### Elemental crystals: calculated Fermi velocity, density of states near the Fermi level, mean nearest-neighbour distance and density

For 8 elemental crystals, the Fermi velocity, density of states near the Fermi level, mean nearest-neighbour distance and density were calculated in ABINIT at the revPBE level and are listed below.

| crystal | structure | mean Fermi velocity (×10⁵ m/s) | DOS within 0.2 eV of the Fermi level (states/eV per atom) | mean nearest-neighbour distance (Å) | density (g/cm³) |
|---|---|---|---|---|---|
| Pt | fcc | 4.0 | 1.93 | 2.8197 | 20.43 |
| W | bcc | 7.9 | 0.44 | 2.7644 | 18.77 |
| Ta | bcc | 5.8 | 1.37 | 2.8866 | 16.23 |
| As | Pm-3m | 15.6 | 0.45 | 2.7468 | 6.00 |
| Y | hcp | 2.8 | 1.99 | 3.5761 | 4.37 |
| Sc | hcp | 2.2 | 2.08 | 3.2536 | 2.94 |
| Si | Pm-3m | 13.2 | 0.44 | 2.5405 | 2.84 |
| Li | fcc | 8.1 | 0.50 | 3.1024 | 0.55 |

Density of states near the Fermi level and Fermi velocity tend to move in opposite directions here, with some exceptions. Compare As with W. The density of states near the Fermi level of As is higher (0.45 states/eV per atom against 0.44 states/eV per atom), yet its Fermi velocity (15.6 ×10⁵ m/s) is higher than that of W (7.9 ×10⁵ m/s). At the top of the Fermi velocity range sits As with 15.6 ×10⁵ m/s. At the bottom is Sc with 2.2 ×10⁵ m/s.